# Crystals of space group P4/mmm: Young's modulus and bulk modulus

The table below lists the Young's modulus and bulk modulus of 16 crystals of space group P4/mmm, calculated with PBEsol in the unnamed plane-wave code. Calculations of this kind do not show whether all of these crystals can be made. Some of them exist only on paper.

| crystal | Young's modulus (GPa) | bulk modulus (GPa) |
|---|---|---|
| HfNbSiC | 267.1 | 182 |
| CuAg2Rh | 138.9 | 161 |
| Ba2ZrGeO6 | 261.5 | 163 |
| Ba2TaGaO6 | 254.7 | 163 |
| ZrHfSiC | 237.3 | 161 |
| Sr6GeSN2 | 80.1 | 48 |
| ScGaN2 | 348.1 | 208 |
| Ge2SeS | 121.2 | 69 |
| FeNi | 265.8 | 206 |
| Ba2TaSnO6 | 199.1 | 135 |
| Nb3AlCu2 | 182.2 | 172 |
| Al8NiCuMo2 | 173.0 | 114 |
| TiZnCo6C2 | 308.3 | 257 |
| LaMg7 | 58.2 | 37 |
| Ti3Cu2W | 137.7 | 156 |
| Ta2Al5Cu | 212.3 | 141 |

Crystals with a higher bulk modulus tend to have a higher Young's modulus as well, although the relation is not strict. Against this tendency, CuAg2Rh has a higher bulk modulus than Ba2TaSnO6 (161 GPa and 135 GPa) but a lower Young's modulus (138.9 GPa and 199.1 GPa). Averaged over the 3 crystals that contain carbon, the Young's modulus is 270.9 GPa. The average for the other crystals is 187.1 GPa.